For this report, 13 crystals that contain bromine were studied. Their minimum direct gap and formation energy, as calculated with LDA in GPAW, are shown in the table. It should be said that the mean atomic mass is taken from the formula and not from the calculations.

| crystal | minimum direct gap (eV) | mean atomic mass (u) | formation energy (eV/atom) |
|---|---|---|---|
| CsPbBr3 (I4/mcm) | 1.4 | 116 | −1.5461 |
| CsPbBr3 (Amm2) | 1.4 | 116 | −1.5433 |
| LiInBr4 (Cmmm) | 1.5 | 74 | −1.3339 |
| CsPbBr2Cl (P4/mmm) | 1.1 | 107 | −1.5588 |
| K2BrCl (R-3m) | 4.5 | 48 | −2.0713 |
| Cs2Cd2Br3Cl3 (R-3m) | 0.9 | 84 | −1.5980 |
| Na2BrCl (R-3m) | 4.2 | 40 | −1.8910 |
| Y2BrNF2 (P-6m2) | 2.5 | 52 | −3.0251 |
| CsPbBr2F (P4/mmm) | 1.4 | 104 | −1.8857 |
| RbBr (CsCl type) | 4.3 | 83 | −2.0002 |
| In2IBr (Cm) | 0.6 | 109 | −0.7553 |
| Tl4BrCl3 (Pmmm) | 1.3 | 125 | −1.0117 |
| Cs4BrCl3 (Pmmm) | 4.6 | 90 | −2.1473 |

- As a rough trend, the formation energy is lower for crystals whose minimum direct gap is larger.
- LiInBr4 and Cs2Cd2Br3Cl3 go against this tendency. LiInBr4 has the larger minimum direct gap of the two (1.5 eV against 0.9 eV), but its formation energy (−1.3339 eV/atom) is higher than that of Cs2Cd2Br3Cl3 (−1.5980 eV/atom).
- The 4 crystals that contain lead have a mean minimum direct gap of 1.3 eV, while the others have a mean minimum direct gap of 2.7 eV.